For 7 films that contain chromium, the table gives the net spin moment per atom and density of states near the Fermi level as calculated with PBEsol in CP2K 2026.2. The crystal structures had been relaxed beforehand with PBE.

```
crystal          crystal structure                     film  net moment per atom (μB)  DOS within 0.2 eV of the Fermi level (states/eV per atom)
CrFeBP(100)                 Pmn2_1                    6.8 Å                       0.0                                                      1.429
Cr3GeSb2(10-10)                  –  10 Å, Ge at the surface                       1.4                                                      0.739
Cr3Sb2P(10-10)                   –   10 Å, P at the surface                       1.5                                                      0.526
Cr3Sb2As(10-10)                  –  10 Å, As at the surface                       1.5                                                      0.476
CrSb(10-10)                      –  10 Å, Sb at the surface                       1.5                                                      0.410
CrTe(10-10)              NiAs type                    3.6 Å                       2.0                                                      0.362
MnCrTe2(11-20)                 R3m                    6.6 Å                       2.1                                                      0.498
```

As a tendency, crystals whose net spin moment per atom is larger have a lower density of states near the Fermi level. The tendency does not hold for MnCrTe2(11-20) and CrSb(10-10): the net spin moment per atom of MnCrTe2(11-20) is larger (2.1 μB against 1.5 μB), but its density of states near the Fermi level, 0.498 states/eV per atom, is higher than that of CrSb(10-10), 0.410 states/eV per atom. The density of states near the Fermi level ranges from 0.362 states/eV per atom for CrTe(10-10) to 1.429 states/eV per atom for CrFeBP(100).